Volume per atom and band gap across crystals of space group P-4m2

For 10 crystals of space group P-4m2, I give the volume per atom and band gap below. These are calculated values, obtained with LDA as implemented in Quantum ESPRESSO. As is usual for LDA, volumes come out slightly small and densities slightly high.

```
crystal     volume per atom (Å³)  band gap (eV)
ZnPbSe2                   28.468          0.193
Al2AsP                    21.169          1.083
Si3Ge                     20.203          0.221
TaNbRu2Sb2                18.790          0.331
ZrHfNi2Sn2                18.042          0.462
Nb2FeRuSb2                17.765          0.254
Ga2FeMoGe2                15.129          0.000
TaSiC2                    11.877          0.000
Cu2NF                     10.988          0.000
B2AsN                      9.267          0.000
```

The band gap and the volume per atom tend to rise together in this table. Compare ZrHfNi2Sn2 with ZnPbSe2: ZrHfNi2Sn2 has the larger band gap (0.462 eV versus 0.193 eV), but a volume per atom (18.042 Å³) that is smaller than that of ZnPbSe2 (28.468 Å³).